### Point defects in crystals that contain gallium: outward shift of the neighbours and maximum shift of a host atom

For 13 point defects in crystals that contain gallium, the outward shift of the neighbours and maximum shift of a host atom were calculated with PBEsol, using GPAW 26.7.0, and are listed in the table.

```json
[
  {"crystal": "AlGa2As3", "crystal structure": "P3m1", "defect": "Ga-on-As antisite (next to 1 Al and 3 Ga), +3% biaxial strain in the (0001) plane, cell of 24 atoms", "mean outward shift of neighbours (Å)": 0.01, "max. shift of a host atom (Å)": 0.070},
  {"crystal": "Ga5BAs6", "crystal structure": "Pmm2", "defect": "Ga vacancy (site 1 of 3), cell of 23 atoms", "mean outward shift of neighbours (Å)": -0.29, "max. shift of a host atom (Å)": 0.537},
  {"crystal": "Al2GaAs3", "crystal structure": "Imm2", "defect": "As vacancy (next to 3 Al and 1 Ga), cell of 29 atoms", "mean outward shift of neighbours (Å)": -0.30, "max. shift of a host atom (Å)": 0.448},
  {"crystal": "Hf6Ga2Fe", "crystal structure": "P-62m", "defect": "Ga-on-Hf antisite (13-fold site), cell of 27 atoms", "mean outward shift of neighbours (Å)": 0.00, "max. shift of a host atom (Å)": 0.058},
  {"crystal": "Ga4TeSeS2", "crystal structure": "–", "defect": "Te-on-Se antisite, sheet, cell of 32 atoms", "mean outward shift of neighbours (Å)": 0.05, "max. shift of a host atom (Å)": 0.075},
  {"crystal": "Ga5CuSe8", "crystal structure": "P-42m", "defect": "Cu-on-Ga antisite (site 2 of 2), cell of 28 atoms", "mean outward shift of neighbours (Å)": -0.05, "max. shift of a host atom (Å)": 0.076},
  {"crystal": "AlGa2InSb4", "crystal structure": "R3m", "defect": "Al-on-Ga antisite (site 1 of 2), cell of 32 atoms", "mean outward shift of neighbours (Å)": 0.01, "max. shift of a host atom (Å)": 0.009},
  {"crystal": "ZrAl2Ga", "crystal structure": "I4/mmm", "defect": "Ga-on-Al antisite, cell of 36 atoms", "mean outward shift of neighbours (Å)": 0.00, "max. shift of a host atom (Å)": 0.032},
  {"crystal": "Al3Ga5As8", "crystal structure": "Cm", "defect": "Ga vacancy (site 4 of 5), cell of 31 atoms", "mean outward shift of neighbours (Å)": -0.24, "max. shift of a host atom (Å)": 0.312},
  {"crystal": "Ga6Bi5Sb", "crystal structure": "Pmm2", "defect": "Ga vacancy (site 4 of 4), cell of 23 atoms", "mean outward shift of neighbours (Å)": -0.41, "max. shift of a host atom (Å)": 0.456},
  {"crystal": "GaCuSe2", "crystal structure": "I-42d", "defect": "Cu vacancy, cell of 31 atoms", "mean outward shift of neighbours (Å)": -0.13, "max. shift of a host atom (Å)": 0.140},
  {"crystal": "SrGa2Te4", "crystal structure": "Cccm", "defect": "Sr vacancy, cell of 27 atoms", "mean outward shift of neighbours (Å)": -0.04, "max. shift of a host atom (Å)": 0.072},
  {"crystal": "Ga2Se3", "crystal structure": "Cc", "defect": "Se vacancy (site 2 of 3), cell of 29 atoms", "mean outward shift of neighbours (Å)": -0.41, "max. shift of a host atom (Å)": 0.547}
]
```

As a rule, the outward shift of the neighbours is smaller where the maximum shift of a host atom is larger, though the trend is not strict. Compare the Te-on-Se antisite in Ga4TeSeS2 with the Ga-on-Al antisite in ZrAl2Ga: the maximum shift of a host atom is 0.075 Å for the Te-on-Se antisite in Ga4TeSeS2 and 0.032 Å for the Ga-on-Al antisite in ZrAl2Ga, so the Te-on-Se antisite in Ga4TeSeS2 has the larger maximum shift of a host atom. Its outward shift of the neighbours, however, is larger, 0.05 Å against 0.00 Å.